Films with (11-20) faces: ionisation energy and band gap

The values of ionisation energy and band gap in this table are calculated, not measured. They come from HSE06 runs in VASP for 15 films with (11-20) faces. All calculations start from structures that had been relaxed with PBEsol.

| crystal | crystal structure | film | ionisation energy (eV) | band gap (eV) |
|---|---|---|---|---|
| AlBP2(11-20) | R3m | 7.0 Å | 5.84 | 1.51 |
| LiSbTe2(11-20) | R-3m | 4.3 Å | 4.93 | 1.67 |
| AlInAs2(11-20) | R3m | 6.2 Å | 5.53 | 0.92 |
| TiSiC2(11-20) | R3m | 7.9 Å | 4.68 | 1.46 |
| BiP(11-20) | R3m | 12.2 Å | 4.80 | 0.48 |
| BaNiO3(11-20) | P6_3mc | 8.4 Å | 6.51 | 2.53 |
| MgCdTe2(11-20) | R3m | 9.2 Å | 6.08 | 2.75 |
| InN(11-20) | wurtzite | 10.6 Å | 5.86 | 1.13 |
| AlIn2Sb2As(11-20) | P3m1 | 6.6 Å | 5.18 | 0.68 |
| GaInAs2(11-20) | R3m | 4.2 Å | 5.57 | 2.28 |
| CdHgTeS(11-20) | R3m | 6.6 Å | 5.87 | 1.81 |
| Ga3SbAsP(11-20) | P3m1 | 8.1 Å | 5.28 | 1.48 |
| GaBP2(11-20) | P3m1 | 3.5 Å | 6.05 | 1.99 |
| AlGaInP3(11-20) | P3m1 | 4.0 Å | 6.11 | 2.71 |
| AlGaInAs3(11-20) | P3m1 | 8.2 Å | 5.51 | 1.73 |

- Sorting by ionisation energy roughly sorts by band gap in the same direction. The match is not exact.
- Compare AlInAs2(11-20) with LiSbTe2(11-20). The ionisation energy of AlInAs2(11-20) is higher, at 5.53 eV versus 4.93 eV. Its band gap, at 0.92 eV versus 1.67 eV, is smaller all the same.
- InN(11-20) and AlGaInAs3(11-20) form a further exception. InN(11-20) has the higher ionisation energy, 5.86 eV against 5.51 eV, yet its band gap is smaller, 1.13 eV against 1.73 eV.